Table of densities of states near the Fermi level for crystals of space group Pm

Here are densities of states near the Fermi level for 7 crystals of space group Pm. The calculations used r2SCAN+rVV10 and were carried out in VASP. Geometries were taken from a PBE relaxation done beforehand. Mean atomic masses were not calculated by the method. They are taken from the formula.

<table>
<tr><th>crystal</th><th>mean atomic mass (u)</th><th>DOS within 0.2 eV of the Fermi level (states/eV per atom)</th></tr>
<tr><td>Ti3TaSi4</td><td>55</td><td>0.46</td></tr>
<tr><td>Ni3PtSi4</td><td>60</td><td>0.29</td></tr>
<tr><td>CoNi3Si4</td><td>43</td><td>0.27</td></tr>
<tr><td>Ni3IrSi2Ge2</td><td>71</td><td>0.27</td></tr>
<tr><td>NiPt3Si4</td><td>95</td><td>0.27</td></tr>
<tr><td>NiPt3Si3Ge</td><td>100</td><td>0.25</td></tr>
<tr><td>PtIrSiGe</td><td>122</td><td>0.14</td></tr>
</table>

The density of states near the Fermi level ranges from 0.14 states/eV per atom for PtIrSiGe to 0.46 states/eV per atom for Ti3TaSi4. Crystals with a higher density of states near the Fermi level mostly have a lower mean atomic mass.

Compare Ni3PtSi4 with CoNi3Si4. The density of states near the Fermi level of Ni3PtSi4, 0.29 states/eV per atom, is higher than the 0.27 states/eV per atom of CoNi3Si4. The mean atomic mass of Ni3PtSi4, 60 u, is higher than the 43 u of CoNi3Si4. This goes against the tendency. For the 3 crystals that contain germanium, the density of states near the Fermi level averages 0.22 states/eV per atom. For all others it averages 0.32 states/eV per atom.